We ran PBEsol calculations in VASP for 10 films with (001) faces that contain oxygen. The table gives the resulting surface energy, band gap and mean nearest-neighbour distance for each of them.

```json
[
  {"crystal": "SiO2(001)", "crystal structure": "rutile", "film": "5.4 Å", "surface energy (J/m²)": 1.28, "band gap (eV)": 4.280, "mean nearest-neighbour distance (Å)": 1.6747},
  {"crystal": "TiO2(001)", "crystal structure": "C2/m", "film": "18.8 Å", "surface energy (J/m²)": 0.56, "band gap (eV)": 2.542, "mean nearest-neighbour distance (Å)": 1.8520},
  {"crystal": "Zn2Te3O8(001)", "crystal structure": "C2/c", "film": "5.8 Å", "surface energy (J/m²)": 0.42, "band gap (eV)": 3.310, "mean nearest-neighbour distance (Å)": 1.8842},
  {"crystal": "AgAsO2(001)", "crystal structure": "C2", "film": "12.6 Å", "surface energy (J/m²)": 0.33, "band gap (eV)": 2.232, "mean nearest-neighbour distance (Å)": 1.8990},
  {"crystal": "LiScO2(001)", "crystal structure": "P4_12_12", "film": "8.2 Å", "surface energy (J/m²)": 1.26, "band gap (eV)": 3.455, "mean nearest-neighbour distance (Å)": 1.9182},
  {"crystal": "HfO2(001)", "crystal structure": "rutile", "film": "4.8 Å", "surface energy (J/m²)": 2.43, "band gap (eV)": 2.553, "mean nearest-neighbour distance (Å)": 1.9831},
  {"crystal": "Sb2O3(001)", "crystal structure": "Pccn", "film": "5.4 Å", "surface energy (J/m²)": 0.69, "band gap (eV)": 0.561, "mean nearest-neighbour distance (Å)": 1.9893},
  {"crystal": "ZrO2(001)", "crystal structure": "I4_1/amd", "film": "8.0 Å", "surface energy (J/m²)": 1.21, "band gap (eV)": 3.271, "mean nearest-neighbour distance (Å)": 2.0675},
  {"crystal": "Ca2CuO3(001)", "crystal structure": "Immm", "film": "6.0 Å", "surface energy (J/m²)": 0.85, "band gap (eV)": 0.000, "mean nearest-neighbour distance (Å)": 2.0750},
  {"crystal": "CdO(001)", "crystal structure": "rock salt", "film": "9.4 Å", "surface energy (J/m²)": 0.68, "band gap (eV)": 0.000, "mean nearest-neighbour distance (Å)": 2.3476}
]
```

- Looking at the mean nearest-neighbour distance column, the values range from 1.6747 Å for SiO2(001) up to 2.3476 Å for CdO(001).
- On the whole, a larger band gap tends to come with a smaller mean nearest-neighbour distance.
- This does not hold for LiScO2(001) and TiO2(001). The band gap of LiScO2(001) is larger (3.455 eV against 2.542 eV), but its mean nearest-neighbour distance of 1.9182 Å is larger than the 1.8520 Å of TiO2(001).
- A further case that runs against the tendency: ZrO2(001) has a larger band gap than AgAsO2(001) (3.271 eV and 2.232 eV), and still its mean nearest-neighbour distance is larger, at 2.0675 Å compared with 1.8990 Å for AgAsO2(001).